I ran PBEsol calculations in SIESTA on 20 crystals with the rock-salt structure to get their lattice parameter a and maximum zone-centre phonon frequency without LO shift. The table gives the results.

| crystal | a (Å) | max. phonon at Γ, no LO shift (cm⁻¹) |
|---|---|---|
| SnSb | 6.1264 | 82.80 |
| CdSe | 5.6477 | 103.20 |
| InSb | 6.0674 | 110.47 |
| GaBi | 5.9248 | 114.59 |
| GeSn | 5.7578 | 136.15 |
| SnP | 5.5583 | 139.61 |
| InP | 5.4966 | 169.38 |
| YSb | 6.1214 | 170.74 |
| KF | 5.3113 | 190.58 |
| MgSe | 5.4887 | 190.98 |
| ScBi | 5.9614 | 194.40 |
| ScSb | 5.8175 | 219.49 |
| LiF | 4.0142 | 295.79 |
| ScN | 4.4710 | 309.42 |
| NiO | 4.1202 | 311.78 |
| NbN | 4.3907 | 404.85 |
| TiSi | 5.0438 | 408.62 |
| ZrC | 4.6745 | 442.86 |
| ZrN | 4.5611 | 497.59 |
| VC | 4.1312 | 575.32 |

I see the maximum zone-centre phonon frequency without LO shift and the lattice parameter a moving in opposite directions in most cases: a crystal with a higher maximum zone-centre phonon frequency without LO shift usually has a smaller lattice parameter a. YSb does not fit this: its maximum zone-centre phonon frequency without LO shift is higher than that of CdSe (170.74 cm⁻¹ against 103.20 cm⁻¹), yet its lattice parameter a is larger (6.1214 Å against 5.6477 Å).

For the 3 entries that contain nitrogen, the mean maximum zone-centre phonon frequency without LO shift comes to 403.95 cm⁻¹, compared with 226.87 cm⁻¹ for all others. VC has the highest maximum zone-centre phonon frequency without LO shift in the table, 575.32 cm⁻¹, and SnSb the lowest, 82.80 cm⁻¹.